Table of Poisson's ratio and transverse speed of sound for crystals that contain silicon

This table gives the Poisson's ratio and transverse speed of sound of 11 crystals that contain silicon. All values were calculated with PBEsol using the unnamed code.

| crystal | structure | Poisson's ratio | transverse speed of sound (km/s) |
|---|---|---|---|
| Zn2Si | antifluorite | 0.366 | 2.13 |
| RuSi | CsCl type | 0.307 | 3.77 |
| V2Mo2Si7Ge | Cm | 0.188 | 5.11 |
| SiGePb | C2/m | 0.278 | 2.10 |
| HfSiO4 | P2 | 0.291 | 2.01 |
| Ta2SiC | Pmm2 | 0.314 | 2.75 |
| CdCu2SiSeS3 | Cm | 0.339 | 2.49 |
| W2MoSi6 | C2/m | 0.166 | 4.74 |
| SiGePb6O2 | P4/mmm | 0.343 | 1.52 |
| SiGe3 | P-4m2 | 0.212 | 3.39 |
| Ti2RuSi2 | P4/mbm | 0.258 | 4.27 |

Looking at the Poisson's ratios and transverse speeds of sound together, a higher Poisson's ratio is mostly accompanied by a lower transverse speed of sound. For Ta2SiC and SiGePb, the trend is reversed: Ta2SiC has the higher Poisson's ratio of the two (0.314 and 0.278), but the transverse speed of sound of Ta2SiC (2.75 km/s) is higher than that of SiGePb (2.10 km/s). Another exception concerns CdCu2SiSeS3 and HfSiO4. Although the Poisson's ratio of CdCu2SiSeS3 is higher (0.339 compared with 0.291), its transverse speed of sound (2.49 km/s) is higher than that of HfSiO4 (2.01 km/s). The transverse speed of sound ranges from 1.52 km/s for SiGePb6O2 to 5.11 km/s for V2Mo2Si7Ge.